## Effective electron mass and mean nearest-neighbour distance of crystals of space group Pc from calculation

The table lists the effective electron mass and mean nearest-neighbour distance of 9 crystals of space group Pc, calculated with PBE in GPAW.

```
crystal	electron mass (mₑ)	mean nearest-neighbour distance (Å)
HfTiS4	0.88	2.4568
HfTiO4	2.02	1.9351
Fe2SbAsS2	0.98	2.2879
Zn2SiGeN4	0.24	1.8641
Hf2SiSnO8	0.45	1.9421
Zn2SiSnN4	0.18	1.9024
Mg2SiGeN4	0.30	1.8586
ScAlGa2As4	0.07	2.5073
GaAgSeS	0.08	2.4213
```

No systematic trend connects the mean nearest-neighbour distance with the effective electron mass in the table. HfTiO4 and Hf2SiSnO8 have nearly the same mean nearest-neighbour distance (1.9351 Å and 1.9421 Å) but clearly different values of the effective electron mass (2.02 mₑ and 0.45 mₑ). Calculations of this kind do not show whether all of these crystals can be made, and some exist only on paper.